For 8 point defects in crystals that contain gallium, the distance to the site's neighbours, maximum gap near the Fermi level and maximum atomic spin moment were determined by calculation. The method was PBEsol and the code was VASP 6.6.1.

| crystal | crystal structure | defect | mean distance to neighbours (Å) | max. gap near the Fermi level (eV) | max. spin moment of an atom (μB) |
|---|---|---|---|---|---|
| Al2Ga3InN6 | P3m1 | Mn-doped, cell of 36 atoms | 1.9927 | 0.31 | 3.453 |
| GaAlN2 | P3m1 | Mn-doped, cell of 48 atoms | 1.9599 | 1.06 | 3.436 |
| AlGaO3 | P2_1 | 5.56% N | 1.8883 | 2.42 | 0.539 |
| ScGa2InO6 | P-3m1 | Cd-doped, cell of 30 atoms | 2.1367 | 1.82 | 0.208 |
| GaAl3N4 | P-42m | Pb-doped, −3% biaxial strain in the (001) plane, cell of 32 atoms | 2.2187 | 1.95 | 0.147 |
| Al5GaN6 | P31m | 6.67% Cd | 2.1617 | 2.99 | 0.138 |
| GaInO3 | R32 | 12.5% Zn | 2.1368 | 1.61 | 0.087 |
| InGaZnO4 | R3m | Sr-doped, cell of 28 atoms | 2.4204 | 1.38 | 0.073 |

The maximum atomic spin moment and the distance to the site's neighbours broadly move in opposite directions: where the former is larger, the latter is usually smaller. One exception is Mn-doped Al2Ga3InN6 relative to AlGaO3 with 5.56% N. The maximum atomic spin moment is 3.453 μB for Mn-doped Al2Ga3InN6 and 0.539 μB for AlGaO3 with 5.56% N, but the distance to the site's neighbours of Mn-doped Al2Ga3InN6, 1.9927 Å, is larger than the 1.8883 Å of AlGaO3 with 5.56% N.

Values of the distance to the site's neighbours range from 1.8883 Å for AlGaO3 with 5.56% N to 2.4204 Å for Sr-doped InGaZnO4. The 5 crystals that contain aluminium have a mean distance to the site's neighbours of 2.0443 Å, compared with 2.2313 Å for the remainder.